Calculated values of maximum zone-centre phonon frequency without LO shift and refractive index for 7 crystals of space group P-6m2 follow. Method: PBE, program: VASP. Mean atomic mass comes from the formula, not from the calculations.

```
crystal	max. phonon at Γ, no LO shift (cm⁻¹)	mean atomic mass (u)	long-wavelength refractive index
Tl3Br2Cl	131.9	134.7	2.1
Mg2ZnO3	570.0	27.0	1.9
WN2	1057.0	70.6	3.7
KSrCO3F	1399.7	29.4	1.5
Y2MgSe4	292.2	74.0	2.4
LuBe2N2Cl	807.1	42.7	2.5
La2Se2S	303.1	93.6	2.4
```

As a rule, the entries with higher mean atomic masses show lower maximum zone-centre phonon frequencies without LO shift. The trend breaks for WN2 and Mg2ZnO3. Although the mean atomic mass of WN2 is higher, at 70.6 u against 27.0 u, its maximum zone-centre phonon frequency without LO shift of 1057.0 cm⁻¹ is higher than the 570.0 cm⁻¹ of Mg2ZnO3. The maximum zone-centre phonon frequency without LO shift is highest for KSrCO3F at 1399.7 cm⁻¹ and lowest for Tl3Br2Cl at 131.9 cm⁻¹.